**Results for films with (111) faces: electron affinity, surface energy and band gap**

Calculations with r2SCAN, carried out in VASP 6.6.1, provided the electron affinity, surface energy and band gap of the 8 films with (111) faces given in the table.

```
crystal	crystal structure	film	electron affinity (eV)	surface energy (J/m²)	band gap (eV)
Ba2Si(111)	antifluorite	18.5 Å	1.573	0.35	0.346
Cu2O(111)	Pn-3m	12.2 Å	4.126	0.98	0.656
Mg2Si(111)	antifluorite	14.6 Å	2.645	0.68	0.709
Ag2O(111)	Pn-3m	5.4 Å	4.564	0.67	0.836
Ca2Si(111)	antifluorite	8.3 Å	1.834	0.55	1.054
Li2Se(111)	antifluorite	10.3 Å	1.000	0.34	3.811
CaCl2(111)	fluorite	7.6 Å	1.829	0.21	5.883
BaCl2(111)	fluorite	4.3 Å	1.458	0.23	5.893
```

The band gap ranges from 0.346 eV for Ba2Si(111) to 5.893 eV for BaCl2(111). The surface energies and band gaps in the table are broadly anticorrelated: crystals with a higher surface energy mostly show a smaller band gap. One deviation from the trend is found when Mg2Si(111) is compared with Ba2Si(111): with a higher surface energy (0.68 J/m² against 0.35 J/m²), Mg2Si(111) nevertheless has a band gap that is larger (0.709 eV against 0.346 eV). A mean band gap of 0.703 eV is obtained for the 3 crystals that contain silicon, compared with 3.416 eV for the rest.